Net spin moment per atom and density of states near the Fermi level in crystals that contain nickel

The table holds calculated net spin moment per atom and density of states near the Fermi level. It covers 12 crystals that contain nickel. The calculations used r2SCAN in VASP 6.6.1. The crystal structures were relaxed beforehand with a different method, PBEsol. The mean atomic mass is not a calculated result. It follows from the formula. Some of these crystals exist only as calculations. Whether all of them can be made is not shown here.

| crystal | net moment per atom (μB) | mean atomic mass (u) | DOS within 0.2 eV of the Fermi level (states/eV per atom) |
|---|---|---|---|
| Co2NiIr (P-6m2) | 1.29 | 92.19 | 0.8 |
| Co3Ni (Cu3Au type) | 1.54 | 58.87 | 0.8 |
| MnFeNi5Pt (P4/mmm) | 1.32 | 74.92 | 0.5 |
| CoNiGe (P3m1) | 0.34 | 63.42 | 0.5 |
| MnFeNi5Pt (Pmmm) | 1.33 | 74.92 | 0.5 |
| MnFeCo3Ni3 (R-3m) | 1.66 | 57.96 | 0.6 |
| Fe3Ni3C2 (C2) | 0.94 | 45.95 | 0.6 |
| Ni2Cu2Ir (I4/mmm) | 0.32 | 87.34 | 1.2 |
| AlNi3 (Cu3Au type) | 0.22 | 50.77 | 0.6 |
| Fe3Ni2Pt (P3m1) | 1.76 | 80.00 | 0.7 |
| MnCoNi6 (P4/mmm) | 1.21 | 58.25 | 0.7 |
| Fe3Ni3Pt2 (Pmmm) | 1.52 | 91.72 | 0.5 |

The largest net spin moment per atom belongs to Fe3Ni2Pt, at 1.76 μB. The smallest net spin moment per atom belongs to AlNi3, at 0.22 μB. Sorting by mean atomic mass gives no clear order in the net spin moment per atom. Of the crystals listed, 6 contain iron. Mean net spin moment per atom: 1.42 μB. Mean for the remainder: 0.82 μB.